Computed elastic constant C33, elastic constant C12 and shear modulus for selected crystals that contain nitrogen

The values in the table were not taken from experiment but calculated with PBE in GPAW 26.7.0: they gave the elastic constant C33, elastic constant C12 and shear modulus of 11 crystals that contain nitrogen.

```
crystal   structure  C33 (GPa)  C12 (GPa)  shear modulus (GPa)
NaYZnN2        I4mm      252.1      25.31                   44
MgSnN2        P-4m2      164.9      34.03                   62
YAlN2        P4/mmm      338.2      62.90                  133
MgSnN2         P3m1      194.0      86.67                   57
InN        wurtzite      210.8      95.44                   54
InAlN2         P3m1      317.2     101.29                   75
ZnSiN2         P3m1      369.4     114.52                   92
ScGaN2         P3m1      189.6     117.20                   58
ScAlGaN3       P3m1      488.9     125.00                  144
HfCrN2       P4/mmm      538.7     147.63                  158
HfMoN2        P-6m2      629.1     166.50                  184
```

When the crystals were compared by elastic constant C12 and by shear modulus, a higher elastic constant C12 was mostly matched by a higher shear modulus. Comparing ScGaN2 with YAlN2 gave a counterexample. The elastic constant C12 of ScGaN2, 117.20 GPa, was higher than that of YAlN2, 62.90 GPa, whereas its shear modulus, 58 GPa, was lower than the 133 GPa found for YAlN2. Likewise, InN did not follow the pattern. Its elastic constant C12 was 95.44 GPa, higher than the 34.03 GPa of MgSnN2 (P-4m2), while its shear modulus was 54 GPa and thus lower than the 62 GPa found for MgSnN2 (P-4m2). Of all entries, HfMoN2 had the highest elastic constant C12 (166.50 GPa) and NaYZnN2 the lowest elastic constant C12 (25.31 GPa).